### Calculated maximum zone-centre phonon frequency without LO shift, band gap and minimum optical phonon frequency of crystals that contain sodium

We calculated the maximum zone-centre phonon frequency without LO shift, band gap and minimum optical phonon frequency for 8 crystals that contain sodium and collected the results in the table below. The method was r2SCAN, and the program was GPAW.

```
crystal      structure  max. phonon at Γ, no LO shift (cm⁻¹)  band gap (eV)  min. optical phonon at Γ (cm⁻¹)
Na3Hg            Fm-3m                                151.63            0.0                            63.26
NaGe3       Cu3Au type                                229.19            0.0                           -98.99
NaCrSe2           R-3m                                277.80            1.1                           132.56
NaLi2Sb        Heusler                                300.93            1.2                           138.48
NaMg2AlSe4       I-42m                                360.61            3.2                            71.32
NaAs3             R-3m                                400.82            0.3                           -32.49
NaBeSb        P6_3/mmc                                532.30            1.2                            49.77
KNa2PS4          I-42m                                535.34            3.0                            70.26
```

NaBeSb and KNa2PS4 had nearly the same maximum zone-centre phonon frequency without LO shift (532.30 cm⁻¹ and 535.34 cm⁻¹), but their band gap differed clearly: 1.2 eV against 3.0 eV. The maximum zone-centre phonon frequency without LO shift and the band gap tended to move together. Crystals whose maximum zone-centre phonon frequency without LO shift was higher mostly had a band gap that was larger. Not all crystals followed this. Compared with NaLi2Sb, NaAs3 had a higher maximum zone-centre phonon frequency without LO shift, 400.82 cm⁻¹ against 300.93 cm⁻¹, and still a smaller band gap, 0.3 eV against 1.2 eV. In the table above, a negative phonon frequency stood for an imaginary frequency. Such a value showed that the structure was not stable in this form.